## Results for films with (110) faces: electron affinity, band gap and ionisation energy

This memo reports the electron affinity, band gap and ionisation energy of 8 films with (110) faces. All values were calculated with LDA using CP2K 2026.2. The crystal structures used here had previously been relaxed with HSE06.

| crystal | crystal structure | film | electron affinity (eV) | band gap (eV) | ionisation energy (eV) |
|---|---|---|---|---|---|
| GaAlSb2(110) | I-42d | 4.3 Å | 3.96 | 1.199 | 5.2 |
| SnO2(110) | Pbcn | 7.3 Å | 6.38 | 1.258 | 7.6 |
| GeSn4Te5(110) | I4 | 13.9 Å | 3.91 | 0.876 | 4.8 |
| Bi2SeO6(110) | Ccce | 5.3 Å | 3.73 | 2.963 | 6.7 |
| La2SeNF(110) | C2/m | 11.4 Å | 2.81 | 1.902 | 4.7 |
| MgHgTe2(110) | I-42d | 9.1 Å | 4.10 | 1.461 | 5.6 |
| HgZnTe2(110) | I-42d | 8.9 Å | 4.03 | 1.186 | 5.2 |
| HC2N3(110) | Cmc2_1 | 3.9 Å | 4.07 | 2.661 | 6.7 |

In general, crystals with a higher ionisation energy also have a larger electron affinity, although the relation is not strict. The tendency is not followed by Bi2SeO6(110) and HgZnTe2(110). Here Bi2SeO6(110) has the higher ionisation energy, 6.7 eV compared with 5.2 eV, while its electron affinity of 3.73 eV is smaller than the value of 4.03 eV for HgZnTe2(110). Of the crystals in the table, SnO2(110) has the largest electron affinity, at 6.38 eV, and La2SeNF(110) has the smallest, at 2.81 eV.